## Crystals of space group P-43m that contain arsenic: Debye temperature, elastic constant C12, Young's modulus and lattice parameter a

The table below lists the Debye temperature, elastic constant C12, Young's modulus and lattice parameter a of 8 crystals of space group P-43m that contain arsenic, all calculated with PET-OMat-S in UPET.

| crystal | elastic Debye temperature (K) | C12 (GPa) | Young's modulus (GPa) | a (Å) |
|---|---|---|---|---|
| Zr4Co4Sb3As | 402.14 | 66.5 | 201.8 | 6.04 |
| Al3BAs4 | 425.68 | 52.3 | 121.2 | 5.51 |
| Al4As3P | 410.86 | 51.9 | 103.6 | 5.67 |
| In4AsP3 | 275.18 | 42.1 | 75.8 | 6.02 |
| Al4Sb3As | 298.41 | 37.8 | 75.7 | 6.11 |
| Ge3As4 | 268.24 | 28.9 | 68.9 | 5.53 |
| Sn3As4 | 244.76 | 22.7 | 67.3 | 5.89 |
| In4SbAs3 | 218.60 | 35.1 | 59.0 | 6.31 |

- The highest Young's modulus in the table is that of Zr4Co4Sb3As, at 201.8 GPa. At the other end stands In4SbAs3, with 59.0 GPa.
- If we order the crystals by elastic constant C12, the Young's modulus mostly increases along the list as well.
- Check In4SbAs3 and Ge3As4 for yourself. In4SbAs3 has the higher elastic constant C12 (35.1 GPa, against 28.9 GPa for Ge3As4), yet its Young's modulus (59.0 GPa) is lower than that of Ge3As4 (68.9 GPa).